Calculations with PET-OMat-S in UPET supplied the distance to the site's neighbours and change in volume per atom of the 19 yttrium-doped crystals that contain oxygen shown in the table.

```
crystal     crystal structure                                                             defect  mean distance to neighbours (Å)  change in volume (%)
IrO2                 P4_2/mnm                                          Y-doped, cell of 24 atoms                           2.1694                  4.25
Mg3Zn5O8                   Pm                                          Y-doped, cell of 32 atoms                           2.1536                  3.42
ZrHf2SnO8                Pmmm                                          Y-doped, cell of 24 atoms                           2.2334                  2.80
Zn3CdO4                    Cm                                          Y-doped, cell of 32 atoms                           2.1661                  2.55
TiO2                 I4_1/amd                                          Y-doped, cell of 54 atoms                           2.1751                  2.44
MgZnO2                   P3m1  Y-doped, −1% biaxial strain in the (0001) plane, cell of 36 atoms                           2.1397                  2.41
CuScO2               P6_3/mmc                                          Y-doped, cell of 32 atoms                           2.2415                  2.36
Hf3N2O3                  Cmcm                                          Y-doped, cell of 32 atoms                           2.2616                  1.71
Sc2O3                    C2/m                                          Y-doped, cell of 45 atoms                           2.2707                  1.35
MgZn3Cd2O6                 R3                                          Y-doped, cell of 24 atoms                           2.1771                  1.16
BaSrNb2O6               Fm-3m                                          Y-doped, cell of 40 atoms                           2.8522                  0.20
CaO                    I4/mmm   Y-doped, +3% biaxial strain in the (001) plane, cell of 32 atoms                           2.3558                 -0.04
Gd2O3                   P-3m1                                          Y-doped, cell of 30 atoms                           2.3951                 -0.40
La2AlGaO6                I4/m                                          Y-doped, cell of 40 atoms                           2.7020                 -0.81
La3NbO7                  Pnma                                          Y-doped, cell of 44 atoms                           2.3455                 -0.82
Ba2ZnTeO6               Fm-3m                                          Y-doped, cell of 30 atoms                           2.7932                 -0.95
BaBiO3                   C2/m                                          Y-doped, cell of 30 atoms                           2.3009                 -1.03
LaB3O6                   C2/c                                          Y-doped, cell of 40 atoms                           2.5698                 -1.99
BaSb2O6                 P-31m                                          Y-doped, cell of 54 atoms                           2.4888                 -3.38
```

Crystals with a larger distance to the site's neighbours generally have a smaller change in volume per atom. One departure from the trend concerns Y-doped BaSrNb2O6 and Y-doped BaBiO3. The distance to the site's neighbours is 2.8522 Å for Y-doped BaSrNb2O6 and 2.3009 Å for Y-doped BaBiO3, while the change in volume per atom is 0.20 % and -1.03 % respectively, so the change in volume per atom of Y-doped BaSrNb2O6 is larger. Another counterexample is Y-doped IrO2, whose distance to the site's neighbours is larger than that of Y-doped MgZnO2 (2.1694 Å against 2.1397 Å), while its change in volume per atom, at 4.25 %, is larger than the 2.41 % of Y-doped MgZnO2.